Calculated shortest interatomic distances for crystals that contain indium

For 13 crystals that contain indium I calculated the shortest interatomic distances with PBEsol, using the unnamed plane-wave code, and collected the results in the table below. The mean atomic mass is listed for reference. It is fixed by the composition, not computed.

| crystal | structure | shortest distance (Å) | mean atomic mass (u) |
|---|---|---|---|
| In2Ni3Se2 | R-3m | 2.27 | 80.5 |
| Hf2InC | P6_3/mmc | 2.25 | 121.0 |
| InSb | zinc blende | 2.82 | 118.3 |
| MgInGaO4 | R3m | 1.93 | 39.0 |
| La3In | Cu3Au type | 3.51 | 132.9 |
| CdIn2Te4 | I-4 | 2.80 | 121.8 |
| InBi | zinc blende | 2.91 | 161.9 |
| In2Pt | Fm-3m | 2.76 | 141.6 |
| In2Bi | P6_3/mmc | 3.15 | 146.2 |
| In2Ag | I4/mcm | 2.79 | 112.5 |
| InN | wurtzite | 2.16 | 64.4 |
| InMo3Se3 | P6_3/m | 2.59 | 91.4 |
| Ti2InB2 | P-6m2 | 1.76 | 46.4 |

- In this set, La3In has the largest shortest interatomic distance, 3.51 Å, and Ti2InB2 the smallest, 1.76 Å.
- There is a general tendency for the shortest interatomic distance to be larger when the mean atomic mass is higher, but it is a tendency, not a strict rule.
- Compare In2Pt with InSb. Although In2Pt has the higher mean atomic mass, 141.6 u against 118.3 u, its shortest interatomic distance of 2.76 Å is smaller than that of InSb, 2.82 Å.